Calculations with r2SCAN in VASP provide the ionisation energy and band gap of the 6 sheets that contain tin compiled below. Geometries were taken from a prior relaxation with PBE.

| crystal | ionisation energy (eV) | band gap (eV) |
|---|---|---|
| TiSnTeSe2S | 5.79 | 0.2 |
| HgSnBr6 | 7.43 | 2.3 |
| ZnSnBr6 | 7.55 | 2.4 |
| CdSnBr6 | 7.58 | 2.4 |
| TiSnF8 | 11.26 | 4.3 |
| GeSnF8 | 11.23 | 4.7 |

- Crystals with a larger band gap tend to have a higher ionisation energy.
- GeSnF8 and TiSnF8 run counter to this trend. The band gap is 4.7 eV for GeSnF8 and 4.3 eV for TiSnF8, whereas the ionisation energy is 11.23 eV and 11.26 eV, so that the ionisation energy of GeSnF8 is lower despite its larger band gap.
- Among the entries, the highest ionisation energy belongs to TiSnF8, at 11.26 eV, and the lowest to TiSnTeSe2S, at 5.79 eV.